### Maximum atomic spin moment and maximum gap near the Fermi level in a set of point defects in crystals that contain oxygen

Here I have collected maximum atomic spin moment and maximum gap near the Fermi level for 8 point defects in crystals that contain oxygen. All values were calculated with HSE03, using the unnamed plane-wave code. All structures had first been relaxed using PBEsol.

| crystal | crystal structure | defect | max. spin moment of an atom (μB) | max. gap near the Fermi level (eV) |
|---|---|---|---|---|
| MgMn4O6 | P-1 | F interstitial, cell of 34 atoms | 4.0 | 1.823 |
| LaYCuAuO4 | P-6m2 | Mn-doped, cell of 48 atoms | 3.3 | 0.863 |
| HfTi3O8 | C222 | Ti vacancy (site 2 of 2), cell of 35 atoms | 0.8 | 2.059 |
| LiAlO2 | P4_12_12 | Al vacancy, cell of 31 atoms | 0.6 | 3.972 |
| SiGeSn2O8 | Cmm2 | Nb-doped, cell of 48 atoms | 0.5 | 2.107 |
| BaSrTi2O6 | R3m | Ti vacancy (site 1 of 2), cell of 39 atoms | 0.4 | 1.899 |
| ScInCu2O4 | P-3m1 | In vacancy, −1% biaxial strain in the (0001) plane, cell of 31 atoms | 0.3 | 1.733 |
| Sr2TiGeO6 | Fm-3m | P-doped, cell of 40 atoms | 0.3 | 2.026 |

There is no clear link between maximum atomic spin moment and maximum gap near the Fermi level in this set.